**Point defects in crystals that contain zinc: maximum gap near the Fermi level and maximum atomic spin moment**

Here you will find 6 point defects in crystals that contain zinc with their maximum gap near the Fermi level and maximum atomic spin moment, each value calculated using optB88-vdW as implemented in SIESTA. Be aware that the structures were not relaxed with the same method. The relaxation was done earlier with r2SCAN.

```
crystal   crystal structure                        defect  max. gap near the Fermi level (eV)  max. spin moment of an atom (μB)
ZnS                wurtzite                      12.5% Cr                                0.83                             3.752
ZnO                wurtzite    Cu-doped, cell of 36 atoms                                0.44                             0.548
ZnAl2O4              spinel    Se-doped, cell of 56 atoms                                2.75                             0.477
Mg2Zn3O5               R-3m    Ag-doped, cell of 40 atoms                                0.90                             0.349
MgZn2O3               I-4m2  Mg vacancy, cell of 29 atoms                                1.75                             0.292
Mg2ZnO3              P2_1/m  Zn vacancy, cell of 23 atoms                                3.55                             0.246
```

The largest maximum gap near the Fermi level in the table belongs to the Zn vacancy in Mg2ZnO3, at 3.55 eV. At the other end, Cu-doped ZnO has the smallest maximum gap near the Fermi level, at 0.44 eV. Crystals with a larger maximum atomic spin moment tend to have a smaller maximum gap near the Fermi level, though the trend has exceptions. The trend does not hold for ZnS with 12.5% Cr compared with Cu-doped ZnO. Although ZnS with 12.5% Cr has the larger maximum atomic spin moment, 3.752 μB against 0.548 μB, its maximum gap near the Fermi level of 0.83 eV is larger than the 0.44 eV of Cu-doped ZnO.